Computed electron affinity, ionisation energy and band gap of films that contain sodium

Using Quantum ESPRESSO with LDA, we calculated the electron affinity, ionisation energy and band gap of 11 films that contain sodium, and the results are collected in the table. Relaxation of the structures had been done with PBEsol ahead of these runs.

| crystal | crystal structure | film | electron affinity (eV) | ionisation energy (eV) | band gap (eV) |
|---|---|---|---|---|---|
| Na2O(111) | antifluorite | 16.0 Å | 1.70 | 3.40 | 1.706 |
| NaSi2N3(110) | Cmc2_1 | 4.8 Å | 1.71 | 4.53 | 2.820 |
| NaHO(010) | P2_1/m | 10.1 Å | 1.75 | 4.31 | 2.563 |
| Na3Sb(0001) | P6_3/mmc | 9.5 Å | 2.51 | 3.03 | 0.529 |
| NaYSO(11-20) | P3m1 | 4.2 Å | 2.53 | 5.13 | 2.594 |
| NaBr(001) | rock salt | 11.9 Å | 2.58 | 6.60 | 4.019 |
| NaAgH2F4(010) | C2/m | 8.8 Å | 3.57 | 6.08 | 2.506 |
| NaSbTeSe(11-20) | R3m | 10.6 Å | 4.06 | 4.84 | 0.776 |
| NaGaTe2(101) | I4/mcm | 15.5 Å | 4.46 | 5.05 | 0.584 |
| NaAsBrF5(001) | – | 8 Å, Br at the surface | 4.85 | 7.59 | 2.736 |
| NaAsF6(001) | – | 8 Å, F at the surface | 5.11 | 10.18 | 5.069 |

Across the table, ionisation energy mostly increases along with band gap, so a larger band gap tends to mean a higher ionisation energy. For NaSi2N3(110) (band gap 2.820 eV, ionisation energy 4.53 eV) and NaAgH2F4(010) (band gap 2.506 eV, ionisation energy 6.08 eV), the tendency fails: the larger band gap belongs to NaSi2N3(110), yet its ionisation energy is lower.

Also against the trend: NaHO(010) has a larger band gap than NaGaTe2(101) (2.563 eV vs. 0.584 eV) but a lower ionisation energy (4.31 eV vs. 5.05 eV). Averaged over the 3 crystals that contain fluorine, the band gap is 3.437 eV. For the rest, it is 1.949 eV. Values of band gap range from 0.529 eV for Na3Sb(0001) up to 5.069 eV for NaAsF6(001).